Computed basal-plane phonon-limited electron mobility at 300 K and formation energy, crystals of three elements

The data set covers 10 crystals of three elements. Their basal-plane phonon-limited electron mobility at 300 K and formation energy are computed values, from r2SCAN+D3(BJ) calculations run in VASP. The mobility also draws on other calculations: HSE06 bands from VASP, and GGA electron–phonon couplings from Quantum ESPRESSO.

| crystal | structure | basal-plane phonon-limited electron mobility at 300 K (cm²/(V s)) | formation energy (eV/atom) |
|---|---|---|---|
| Al2TeSe | R3m | 90.9 | -0.5849 |
| HfPtS4 | P-3m1 | 38.7 | -1.1958 |
| MoSeS | R3m | 118.8 | -0.8975 |
| In2SeS | R3m | 624.8 | -0.6991 |
| WTeS | R3m | 351.6 | -0.4677 |
| HfSnS4 | P-3m1 | 64.4 | -1.2374 |
| Ga2SeS | R3m | 101.4 | -0.7401 |
| Al2SeS | R3m | 129.5 | -0.9219 |
| In2TeSe | R3m | 1024.3 | -0.5358 |
| ZrHfS4 | P-3m1 | 26.9 | -1.8798 |

Across the set, basal-plane phonon-limited electron mobility at 300 K ranges from 26.9 cm²/(V s) for ZrHfS4 to 1024.3 cm²/(V s) for In2TeSe. As a rule, though not without exception, a higher basal-plane phonon-limited electron mobility at 300 K is accompanied by a higher formation energy in this set. Al2SeS and Al2TeSe go against this tendency. The basal-plane phonon-limited electron mobility at 300 K of Al2SeS is higher (129.5 cm²/(V s) compared with 90.9 cm²/(V s)), but its formation energy, at -0.9219 eV/atom, is lower than the -0.5849 eV/atom of Al2TeSe. Splitting the table, the 3 crystals that contain tellurium average 488.9 cm²/(V s) in basal-plane phonon-limited electron mobility at 300 K, and the remainder 157.8 cm²/(V s). For Al2SeS 129.5 cm²/(V s), Ga2SeS 101.4 cm²/(V s), In2SeS 624.8 cm²/(V s), the basal-plane phonon-limited electron mobility at 300 K changes irregularly as the changing element moves down its group.